### Table of Young's modulus, minimum optical phonon frequency and elastic constant C13 for crystals that contain niobium

Included here are 10 crystals that contain niobium, each with its Young's modulus, minimum optical phonon frequency and elastic constant C13. The calculations were carried out in the unnamed plane-wave code at the r2SCAN level.

\begin{tabular}{lrrrr}
\hline
crystal & structure & Young's modulus (GPa) & min. optical phonon at Γ (cm⁻¹) & C13 (GPa) \\
\hline
Nb2Mo3 & R-3m & 236 & 200.04 & 189.9 \\
Ta2NbN3 & P-6 & 477 & 151.17 & 155.4 \\
TiTaNb2C4 & I-4m2 & 543 & 148.67 & 125.3 \\
ZrNb3N4 & P-6m2 & 480 & 115.46 & 150.8 \\
Ta2Nb3 & R-3m & 141 & 109.43 & 153.9 \\
NaNbO3 & R3c & 137 & 100.73 & 69.0 \\
Ta2Nb & CdI2 type & 161 & 99.70 & 151.2 \\
Nb2W2C3 & I4/mmm & 422 & 93.49 & 133.2 \\
ZrHfNb2N4 & P-6m2 & 425 & 85.11 & 151.4 \\
Ta4NbP5 & P-6m2 & 318 & 83.40 & 155.3 \\
\hline
\end{tabular}

Nb2Mo3 has the highest elastic constant C13 of all entries, at 189.9 GPa. At the other end is NaNbO3, with 69.0 GPa. Within this table, minimum optical phonon frequency and elastic constant C13 show no clear relationship.